For 8 crystals that contain oxygen we calculated the minimum direct gaps with revPBE in Quantum ESPRESSO, and the results are gathered in the table below. Structure relaxation was done separately with PBE before the calculations shown here. The mean atomic mass is not a result of the calculations but follows directly from the chemical formula.

```json
[
  {"crystal": "SrCu2O2", "structure": "I4_1/amd", "mean atomic mass (u)": 49.34, "minimum direct gap (eV)": 1.834},
  {"crystal": "CaMn2O4", "structure": "Fddd", "mean atomic mass (u)": 30.56, "minimum direct gap (eV)": 1.617},
  {"crystal": "Na4SnO4", "structure": "P-1", "mean atomic mass (u)": 30.52, "minimum direct gap (eV)": 2.320},
  {"crystal": "LaScO3", "structure": "R3c", "mean atomic mass (u)": 46.37, "minimum direct gap (eV)": 4.288},
  {"crystal": "ScNbO4", "structure": "P-4m2", "mean atomic mass (u)": 33.64, "minimum direct gap (eV)": 2.175},
  {"crystal": "Sr2PdO3", "structure": "Immm", "mean atomic mass (u)": 54.94, "minimum direct gap (eV)": 0.527},
  {"crystal": "AlInO3", "structure": "Cc", "mean atomic mass (u)": 37.96, "minimum direct gap (eV)": 2.416},
  {"crystal": "La2LuScO6", "structure": "Pm", "mean atomic mass (u)": 59.37, "minimum direct gap (eV)": 3.861}
]
```

Looking at the minimum direct gap, the values span from 0.527 eV for Sr2PdO3 to 4.288 eV for LaScO3. Knowing the mean atomic mass of a crystal here does not tell you much about its minimum direct gap, since the two are not related in any obvious way. Averaged over the 3 crystals that contain scandium, the minimum direct gap is 3.441 eV, compared with 1.743 eV for the rest.